# Values of work function, mean nearest-neighbour distance and surface energy calculated for films with (11-20) faces

For 15 films with (11-20) faces, the work function, mean nearest-neighbour distance and surface energy given below were calculated with PBE in CP2K 2026.2.

```
crystal         crystal structure   film  work function (eV)  mean nearest-neighbour distance (Å)  surface energy (J/m²)
SiGe2C(11-20)                P3m1  5.4 Å               5.062                               2.0843                  0.884
AlB2(11-20)                P6/mmm  9.0 Å               4.811                               1.9170                  2.110
Ti2InC(11-20)            P6_3/mmc  7.8 Å               3.330                               2.2877                  2.183
RhGe(11-20)              wurtzite  5.6 Å               4.289                               2.4684                  0.527
RhRu(11-20)                  R-3m  8.0 Å               4.272                               2.5865                  2.654
SnPbSe2(11-20)               R-3m  6.5 Å               4.286                               2.9677                  0.484
AlIr(11-20)                  R-3m  5.6 Å               4.603                               2.5380                  2.148
CaSi2(11-20)            CdI2 type  7.7 Å               4.073                               2.6559                  0.820
TaC(11-20)               P6_3/mmc  5.6 Å               4.027                               2.0766                  2.449
IrRu(11-20)               WC type  9.5 Å               4.789                               2.6181                  3.387
Al2Ni(11-20)                P-3m1  9.7 Å               4.223                               2.4363                  1.417
NbSiGeC(11-20)               P3m1  3.7 Å               3.366                               2.0556                  1.220
TaNbC2(11-20)               P-6m2  9.1 Å               3.973                               2.1597                  2.481
Ni2SeS(11-20)               P-6m2  3.6 Å               4.887                               2.2597                  0.110
AgAu(11-20)                  R-3m  7.3 Å               4.595                               2.8447                  0.958
```

Among these crystals, the mean nearest-neighbour distance is largest for SnPbSe2(11-20) (2.9677 Å) and smallest for AlB2(11-20) (1.9170 Å). Knowing the mean nearest-neighbour distance of a crystal in this set says little about its surface energy. Although the mean nearest-neighbour distance is almost equal for the two crystals (2.2877 Å for Ti2InC(11-20), 2.2597 Å for Ni2SeS(11-20)), they differ clearly in surface energy (2.183 J/m² against 0.110 J/m²).